Computed mean nearest-neighbour distance and band gap for a set of single layers

The table lists the mean nearest-neighbour distance and band gap of 15 single layers, calculated with PW91 in SIESTA.

| crystal | mean nearest-neighbour distance (Å) | band gap (eV) |
|---|---|---|
| LuCl3 | 2.61 | 5.13 |
| GeSe | 2.58 | 1.29 |
| NiBi2Te2S2 | 2.80 | 0.20 |
| HfPtSe4 | 2.60 | 0.86 |
| TiSe2 | 2.58 | 0.00 |
| ZrHfV2S8 | 2.43 | 0.00 |
| HfSeS | 2.60 | 0.87 |
| InBi2SbTe6 | 3.05 | 0.61 |
| GeSn3Se7S | 2.67 | 0.51 |
| MnBi2Te2S2 | 2.85 | 0.62 |
| TiCl3 | 2.43 | 0.00 |
| GaSbTeSe2 | 2.78 | 0.23 |
| MnCdCl4 | 2.59 | 2.30 |
| AlBi2SbTe6 | 2.96 | 0.74 |
| CrCl3 | 2.36 | 1.77 |

At the upper end of the range of mean nearest-neighbour distance lies InBi2SbTe6 with 3.05 Å. At the lower end lies CrCl3 with 2.36 Å. When the crystals are ordered by band gap, the values of the mean nearest-neighbour distance show no clear trend.